**Calculated volumes per atom of crystals that contain aluminium**

Using SIESTA with LDA, we calculated the volumes per atom of 9 crystals that contain aluminium. Here are the numbers. Unlike the other columns, the mean atomic mass is simply worked out from the formula.

```
crystal      structure  volume per atom (Å³)  mean atomic mass (u)
ZnAlAuO4           R3m                 11.05                 50.48
AlCu3             Pmmn                 11.54                 54.41
Al6Co5Rh        P4/mmm                 11.26                 46.62
Ta3Al5          P4/mmm                 15.59                 84.72
AlGa5N6           P3m1                 11.02                 38.30
GaAlN2          P4/mmm                  8.70                 31.18
AlCd             Fd-3m                 18.94                 69.70
Sr2AlBiO6        Fm-3m                 12.29                 50.72
AlGaIn2AsP3        R3m                 23.18                 61.77
```

As a rule of thumb for this table, the larger the volume per atom, the higher the mean atomic mass, although the trend is not strict. The trend does not hold for AlGaIn2AsP3 and Ta3Al5. The volume per atom is 23.18 Å³ for AlGaIn2AsP3 and 15.59 Å³ for Ta3Al5, while the mean atomic mass is 61.77 u for AlGaIn2AsP3, which is lower than the 84.72 u of Ta3Al5.